What follows is a table of 9 crystals that contain rubidium together with their maximum atomic spin moment and formation energy. The values are not measured but calculated, using PBE+U as implemented in VASP.

| crystal | structure | max. spin moment of an atom (μB) | formation energy (eV/atom) |
|---|---|---|---|
| RbFeS2O8 | P-3m1 | 4.4 | -1.98 |
| Rb2MnFeF6 | P4/mmm | 4.7 | -2.91 |
| RbZn3NiF9 | P-6c2 | 1.8 | -2.58 |
| Rb2K4Co2O5 | P4_2/mnm | 2.5 | -1.43 |
| RbK2CoF5 | P4/mbm | 2.7 | -2.72 |
| Rb2Cr2Al2O7 | P-3m1 | 2.9 | -2.40 |
| Rb3LiV2O7 | C222_1 | 0.0 | -2.40 |
| Rb2Zn2CoO4 | C2/c | 2.6 | -1.56 |
| RbMnSO4 | P2_1/c | 4.7 | -1.88 |

As far as this set of crystals is concerned, the formation energy gives no clear indication of the maximum atomic spin moment. The formation energies range from -2.91 eV/atom for Rb2MnFeF6 up to -1.43 eV/atom for Rb2K4Co2O5. Among the 6 crystals that contain oxygen, the formation energy is -1.94 eV/atom on average, while the remaining crystals give a mean of -2.74 eV/atom.